### Calculated substitution energy, distance to the site's neighbours and change in volume per atom of zinc-doped crystals that contain carbon

The table below gives the substitution energy, distance to the site's neighbours and change in volume per atom of 11 zinc-doped crystals that contain carbon, as calculated with PBEsol in the unnamed plane-wave code.

| crystal | crystal structure | defect | substitution energy (eV) | mean distance to neighbours (Å) | change in volume (%) |
|---|---|---|---|---|---|
| AgBC4N4 | P-43m | Zn-doped, cell of 40 atoms | 3.33 | 1.9722 | 5.02 |
| SiC | P3m1 | Zn-doped, cell of 40 atoms | 4.31 | 2.0293 | 0.96 |
| CdCN2 | R-3m | Zn-doped, cell of 32 atoms | -0.18 | 2.2075 | -2.56 |
| TaC | rock salt | Zn-doped, cell of 54 atoms | 3.78 | 2.2367 | -0.09 |
| Ti10Ga6C | P-31m | Zn-doped, cell of 51 atoms | 1.04 | 2.8098 | -0.06 |
| GaMo2C | P6_3/mmc | Zn-doped, cell of 32 atoms | 0.41 | 2.8892 | -0.27 |
| Ti6AlInC2 | P4/mmm | Zn-doped, cell of 40 atoms | 0.46 | 2.9022 | -0.18 |
| Ti3AlC | Pm-3m | Zn-doped, cell of 40 atoms | 0.44 | 2.9165 | -0.18 |
| Ti5Al2C3 | R-3m | Zn-doped, cell of 40 atoms | 0.72 | 2.9575 | -0.07 |
| Nb2GaC | P6_3/mmc | Zn-doped, cell of 32 atoms | 0.67 | 2.9687 | 0.05 |
| NaIn2TlC2 | P-6m2 | Zn-doped, cell of 24 atoms | 0.97 | 3.5423 | -1.07 |

At the upper end of the range in substitution energy stands Zn-doped SiC, with 4.31 eV. At the lower end stands Zn-doped CdCN2, with -0.18 eV. A tendency is apparent: the change in volume per atom is mostly larger in those crystals where the substitution energy is higher. Compare Zn-doped TaC and Zn-doped Nb2GaC: the substitution energy is higher for Zn-doped TaC (3.78 eV against 0.67 eV), whereas the change in volume per atom of Zn-doped TaC is smaller (-0.09 % against 0.05 %). This does not follow the tendency.

Only neutral defects are treated, and the pure elements serve as the reservoirs with which atoms are exchanged.